We calculated the change in volume per atom and distance to the site's neighbours of 10 point defects in crystals that contain tantalum with PBEsol, using VASP 6.6.1, and list them in the table.

| crystal | crystal structure | defect | change in volume (%) | mean distance to neighbours (Å) |
|---|---|---|---|---|
| Ba2TaSnO6 | P4/mmm | 12.5% K | -1.631 | 2.9741 |
| TaNbAl6 | C2/m | 8.33% Sn | 2.607 | 2.9008 |
| TiTa5C6 | Cmmm | 16.7% Ge | 25.693 | 2.7864 |
| TaNb3Sb2As2 | Pmm2 | 16.7% W | -1.008 | 2.7216 |
| TaNbN2 | P-3m1 | 5.56% S | 2.288 | 2.3538 |
| TaMoC2 | P-6m2 | 25% Nb | -0.053 | 2.2611 |
| Hf2Ta2VC5 | R3m | 20% N | -1.007 | 2.2584 |
| TaNb2N3 | R32 | B-doped, −1% biaxial strain in the (0001) plane, cell of 24 atoms | 0.118 | 2.2196 |
| TiTaNb2N4 | P3m1 | 25% C, +1.5% biaxial strain in the (0001) plane | -0.207 | 2.1413 |
| TaNb3Al4O16 | Immm | Sc-doped, cell of 24 atoms | 3.437 | 2.0877 |

Among these crystals, Sc-doped TaNb3Al4O16 has the smallest distance to the site's neighbours, 2.0877 Å, and Ba2TaSnO6 with 12.5% K the largest, 2.9741 Å. For these crystals, there is no evident connection between the change in volume per atom and the distance to the site's neighbours. Among the crystals, 3 contain nitrogen. Their distance to the site's neighbours averages 2.2382 Å, while that of the others averages 2.5700 Å.